## Table of mean nearest-neighbour distance and formation energy for crystals of space group P3m1

Calculations with MACE-MPA-0 in MACE gave the mean nearest-neighbour distance and formation energy shown below for 17 crystals of space group P3m1. These calculations do not show whether all of these crystals can be made. Some exist only on paper.

\begin{tabular}{lrr}
\hline
crystal & mean nearest-neighbour distance (Å) & formation energy (eV/atom) \\
\hline
CoPtSi & 2.3367 & -0.442 \\
HfV2SiC2 & 2.1936 & -0.469 \\
MgSiP2 & 2.2915 & -0.260 \\
HfNb2SiC2 & 2.3089 & -0.602 \\
GaInAs2 & 2.5518 & -0.274 \\
HfTiVN3 & 2.1320 & -1.535 \\
Mg3HgTe2SeS & 2.6481 & -0.868 \\
ZnBeSe2 & 2.3133 & -0.716 \\
YScO3 & 2.1693 & -3.590 \\
HfMo5CN5 & 2.1948 & -0.421 \\
Mn2Cd2AsPI2 & 2.7409 & -0.115 \\
Ca3SiSe & 2.9624 & -0.842 \\
Si4Ge7Sn5 & 2.5077 & 0.087 \\
Hg2TeSe & 2.7630 & -0.190 \\
AlGa2InAs2N2 & 2.1594 & -0.128 \\
TiMo3C2N2 & 2.1616 & -0.391 \\
HfTa2SiC2 & 2.2983 & -0.607 \\
\hline
\end{tabular}

The extremes of formation energy are 0.087 eV/atom for Si4Ge7Sn5 and −3.590 eV/atom for YScO3. The data give no clear link between the formation energy and the mean nearest-neighbour distance. The series HfV2SiC2 −0.469 eV/atom, HfNb2SiC2 −0.602 eV/atom, HfTa2SiC2 −0.607 eV/atom replaces one element by the next one down its group. The formation energy decreases at every step.